## Crystals of four elements: calculated formation energy, mean nearest-neighbour distance and density

For this exercise we took 11 crystals of four elements and calculated their formation energy, mean nearest-neighbour distance and density with PBEsol+D3, using GPAW 26.7.0. The results are in the table.

| crystal | formation energy (eV/atom) | mean nearest-neighbour distance (Å) | density (g/cm³) |
|---|---|---|---|
| Mg3ZnSe2S2 (Cmm2) | -1.1871 | 2.399 | 3.285 |
| MgAlGaSe4 (I-4) | -0.8699 | 2.420 | 4.282 |
| ZnIn4CdS8 (F-43m) | -0.7483 | 2.458 | 4.958 |
| AlGaInAs3 (P3m1) | -0.2800 | 2.477 | 4.988 |
| AlIn2Sb2P (I-4m2) | -0.1114 | 2.607 | 5.097 |
| AlGaInSb3 (P3m1) | -0.0773 | 2.672 | 5.293 |
| AlIn2Sb2As (I-4m2) | -0.1183 | 2.646 | 5.337 |
| GaAgSeS (I2_12_12_1) | -0.5055 | 2.368 | 5.433 |
| Zn2GeSnAs4 (I-4) | -0.1416 | 2.440 | 5.588 |
| SrCaSn2O6 (P4/mmm) | -2.2916 | 2.176 | 5.882 |
| BaCaSn2O6 (P4/mmm) | -2.2983 | 2.191 | 6.361 |

Next we compared the mean nearest-neighbour distance with the formation energy. Crystals with a larger mean nearest-neighbour distance mostly had a higher formation energy as well, though not in every case. Not all crystals followed this. Compared with GaAgSeS, MgAlGaSe4 had a larger mean nearest-neighbour distance, 2.420 Å against 2.368 Å, and still a lower formation energy, -0.8699 eV/atom against -0.5055 eV/atom.

It was also useful to average by group. For the 3 crystals that contain tin, the mean formation energy came to -1.5772 eV/atom, compared with -0.4872 eV/atom for the remaining crystals. The formation energy was highest for AlGaInSb3 at -0.0773 eV/atom and lowest for BaCaSn2O6 at -2.2983 eV/atom.